# Computed Young's modulus and elastic constant C13 for crystals that contain nickel

Here are the Young's modulus and elastic constant C13 I calculated for 9 crystals that contain nickel, using MACE-MPA-0 as implemented in MACE.

| crystal | structure | Young's modulus (GPa) | C13 (GPa) |
|---|---|---|---|
| TaNi6SiGe | P-6 | 146 | 139 |
| HfGaNi2As | I4mm | 109 | 135 |
| TiAlCoNi | P4mm | 170 | 130 |
| Ti3NiPt2Ge3 | I-4m2 | 144 | 128 |
| Hf2NiPtSn2 | R3m | 162 | 94 |
| Al4NiCu2 | R3m | 102 | 74 |
| La2CoNiS6 | R-3 | 59 | 72 |
| FeNiSi2O6 | R-3 | 98 | 61 |
| Al9Ni | P-6m2 | 54 | 57 |

The elastic constant C13 follows the Young's modulus fairly well, in the sense that crystals whose Young's modulus is higher mostly have a higher elastic constant C13 too. Not every pair fits, though. Hf2NiPtSn2 has a Young's modulus of 162 GPa and HfGaNi2As one of 109 GPa, so Hf2NiPtSn2 is the one with the higher Young's modulus, and still its elastic constant C13 of 94 GPa is lower than the 135 GPa of HfGaNi2As. I also found TiAlCoNi and TaNi6SiGe running the other way. The Young's modulus of TiAlCoNi is higher than that of TaNi6SiGe, 170 GPa versus 146 GPa, and yet the elastic constant C13 of TiAlCoNi is lower, at 130 GPa versus 139 GPa. The Young's modulus ranges from 54 GPa for Al9Ni up to 170 GPa for TiAlCoNi.